### Computed mean nearest-neighbour distance and surface energy of selected films with (010) faces

Below are the mean nearest-neighbour distance and surface energy of 14 films with (010) faces, each obtained from a PBEsol calculation in VASP 6.6.1.

```
crystal             crystal structure    film  mean nearest-neighbour distance (Å)  surface energy (J/m²)
BaSrBi(010)                      Imm2  10.4 Å                                 3.43                    0.4
Sc2Ge2Te3Se2(010)                  Cm  11.4 Å                                 2.68                    0.2
Ag2Se(010)                       Cmcm   7.8 Å                                 2.50                    0.2
Li5BrCl4(010)                    Immm  10.3 Å                                 2.49                    0.2
ZrS2(010)                      P2_1/c  12.7 Å                                 2.47                    1.1
Al2GaAs3(010)                    Imm2   6.0 Å                                 2.45                    0.9
Al2GaIn3As3P3(010)                 Cm  18.4 Å                                 2.42                    0.7
AlInP2(010)                    Pmc2_1   6.9 Å                                 2.41                    0.7
Li2ScBiS4(010)                   C2/m   3.8 Å                                 2.40                    0.5
Hf4NbC3N2(010)                   Imm2   6.8 Å                                 2.19                    1.8
ScInN2(010)                      C2/m   4.9 Å                                 2.18                    2.4
Ti5VC6(010)                      C2/m   4.5 Å                                 2.08                    3.9
AlGa2N3(010)                     Imm2  14.2 Å                                 1.89                    2.0
MgCd2C3N6(010)                   C2/m  15.5 Å                                 1.49                    0.5
```

In most cases, the surface energy is lower where the mean nearest-neighbour distance is larger. Compare ZrS2(010) and MgCd2C3N6(010): mean nearest-neighbour distance 2.47 Å against 1.49 Å, surface energy 1.1 J/m² against 0.5 J/m². Despite the larger mean nearest-neighbour distance, ZrS2(010) has the higher surface energy. The same holds for Al2GaAs3(010) against Li2ScBiS4(010): mean nearest-neighbour distance 2.45 Å against 2.40 Å, hence larger for Al2GaAs3(010), while the surface energy of Al2GaAs3(010) (0.9 J/m²) is higher than the 0.5 J/m² of Li2ScBiS4(010).